**Calculated transverse speed of sound and bulk modulus of crystals that contain indium**

Calculations with PET-MAD-S 1.6 in UPET supply the transverse speed of sound and bulk modulus of the 16 crystals that contain indium gathered in the following table. Only the mean atomic mass was not calculated, since it follows directly from the formula.

| crystal | transverse speed of sound (km/s) | bulk modulus (GPa) | mean atomic mass (u) |
|---|---|---|---|
| Sc6GaInN8 (Fmm2) | 3.99 | 158 | 35.40 |
| Sc3InN4 (I4/mmm) | 5.04 | 189 | 38.21 |
| ScAl3In4N8 (Cm) | 3.66 | 163 | 43.58 |
| Y2InN3 (Immm) | 3.85 | 170 | 55.78 |
| GaIn3Cd2S8 (C2) | 1.96 | 35 | 63.96 |
| AlIn4P5 (R3m) | 2.74 | 67 | 64.11 |
| Al2In4As3N3 (P3m1) | 2.36 | 88 | 65.00 |
| LiTa2InN4 (I-4m2) | 3.53 | 241 | 67.46 |
| VInPb2O6 (P4/mmm) | 2.30 | 158 | 67.62 |
| MgIn (R-3m) | 1.84 | 44 | 69.56 |
| InCu7 (Fm-3m) | 2.42 | 124 | 69.96 |
| In5SbAs2P2 (I-4m2) | 2.18 | 56 | 90.77 |
| GaInSbAs (Pmm2) | 2.25 | 51 | 95.31 |
| In2Au2SeS3 (C2) | 1.37 | 23 | 99.84 |
| YInPd (half-Heusler) | 1.57 | 76 | 103.38 |
| In4Cu (Ccce) | 1.36 | 40 | 104.57 |

Crystals with a higher transverse speed of sound mostly have a higher bulk modulus as well. One exception is Sc6GaInN8: its transverse speed of sound is higher than that of LiTa2InN4 (3.99 km/s against 3.53 km/s), yet its bulk modulus, 158 GPa, is lower than that of LiTa2InN4, 241 GPa. Among the 6 crystals that contain nitrogen, the mean bulk modulus is 168 GPa, compared with 67 GPa for the remaining ones.